We report the distance to the site's neighbours and change in volume per atom of 10 point defects in crystals that contain tin. The values were obtained from r2SCAN calculations in the unnamed plane-wave code.

| crystal | crystal structure | defect | mean distance to neighbours (Å) | change in volume (%) |
|---|---|---|---|---|
| Cu2ZnSnSe4 | I-42m | B-doped, cell of 32 atoms | 2.1307 | -4.71 |
| Ge3SnTe3Se | Pm | Cu-doped, cell of 32 atoms | 3.0514 | -1.30 |
| Sn | diamond | 3.12% Al | 2.6957 | -1.14 |
| ZnSnSb2 | I-42d | Ge-doped, cell of 40 atoms | 2.6830 | -0.98 |
| Au5Sn | R32 | Li-doped, cell of 24 atoms | 2.9117 | -0.79 |
| Ge2Sn3 | Cm | Sb-doped, cell of 30 atoms | 3.1631 | 0.17 |
| Si4Ge5Sn | R3m | Al-doped, cell of 40 atoms | 2.4469 | 0.31 |
| Si3Ge3SnC | Pmm2 | N-doped, cell of 32 atoms | 2.1535 | 0.43 |
| SrSnO3 | Pnma | Zr-doped, cell of 40 atoms | 2.0820 | 0.64 |
| SnS | Pnma | Br-doped, cell of 32 atoms | 3.0367 | 1.01 |

For these crystals, knowing the distance to the site's neighbours says little about the change in volume per atom. Across the table, the change in volume per atom spans from -4.71 % for B-doped Cu2ZnSnSe4 up to 1.01 % for Br-doped SnS. A similar distance to the site's neighbours does not guarantee a similar change in volume per atom. Cu-doped Ge3SnTe3Se and Br-doped SnS have a distance to the site's neighbours of 3.0514 Å and 3.0367 Å but a change in volume per atom of -1.30 % and 1.01 %.